# Overview of band gap and ionisation energy in films that contain boron

For 12 films that contain boron, the band gap and ionisation energy were calculated with LDA in VASP. The results are given below. Geometries come from a prior relaxation with PBE.

```
crystal,crystal structure,film,band gap (eV),ionisation energy (eV)
LiGeBO4(100),I-4,4.6 Å,3.716,7.252
LaBO3(010),P2_1/m,10.3 Å,3.669,6.708
AlBN2(11-20),P3m1,8.6 Å,2.677,5.430
BN(110),zinc blende,10.3 Å,2.356,6.952
AlB2N3(100),Imm2,8.2 Å,2.341,5.956
B2PN(11-20),R3m,5.8 Å,1.091,5.577
Ca3BN3(110),P4/mmm,7.6 Å,0.816,3.252
BP(10-10),wurtzite,13.8 Å,0.445,5.157
B7P5N2(110),–,"11 Å, N at the surface",0.317,5.242
B7As2P5(110),–,"11 Å, As at the surface",0.250,5.472
AlBAs2(110),C2/m,3.5 Å,0.223,5.064
LiBC(11-20),P6_3/mmc,4.1 Å,0.213,4.048
```

Of the crystals in the table, LiGeBO4(100) has the largest band gap, at 3.716 eV, and LiBC(11-20) has the smallest band gap, at 0.213 eV. Ranked by band gap, the crystals largely follow the same ranking in ionisation energy, but the match is not exact. Compare Ca3BN3(110) and B7As2P5(110): the band gap is 0.816 eV for Ca3BN3(110) and 0.250 eV for B7As2P5(110), so Ca3BN3(110) has the larger band gap. Its ionisation energy is nevertheless lower, at 3.252 eV against 5.472 eV. A mean band gap of 0.526 eV is found for the 4 crystals that contain phosphorus. The other crystals average 2.001 eV.